Point defects in crystals that contain silicon and their calculated gap between filled and empty levels and distance to the site's neighbours

The following values are calculated, not measured: gap between filled and empty levels and distance to the site's neighbours for 7 point defects in crystals that contain silicon, obtained with HSE06 in VASP 6.6.1.

```
crystal        crystal structure                      defect  gap between filled and empty levels (eV)  mean distance to neighbours (Å)
CdCuAgSiTe4                  I-4  Au-doped, cell of 40 atoms                                       0.0                            2.753
WSi2                      P6_222                     5.56% S                                       0.0                            2.632
SiSn                       P-3m1                     6.25% P                                       0.0                            2.626
Ag2HgSiTe2Se2                 C2  Cu-doped, cell of 32 atoms                                       0.0                            2.592
Sc2Si2O7                    C2/m  La-doped, cell of 33 atoms                                       6.5                            2.448
MgSiP2                     I-42d  Ga-doped, cell of 64 atoms                                       0.0                            2.349
Y2Si2O7                     C2/m                      25% Sc                                       6.7                            2.146
```

On the whole, the gap between filled and empty levels runs against the distance to the site's neighbours: where the distance to the site's neighbours is larger, the gap between filled and empty levels is usually smaller. One departure from the trend: La-doped Sc2Si2O7 has a larger distance to the site's neighbours than Ga-doped MgSiP2 (2.448 Å versus 2.349 Å), while its gap between filled and empty levels is larger (6.5 eV versus 0.0 eV). At the upper end of the distance to the site's neighbours values is Au-doped CdCuAgSiTe4 with 2.753 Å. At the lower end is Y2Si2O7 with 25% Sc with 2.146 Å.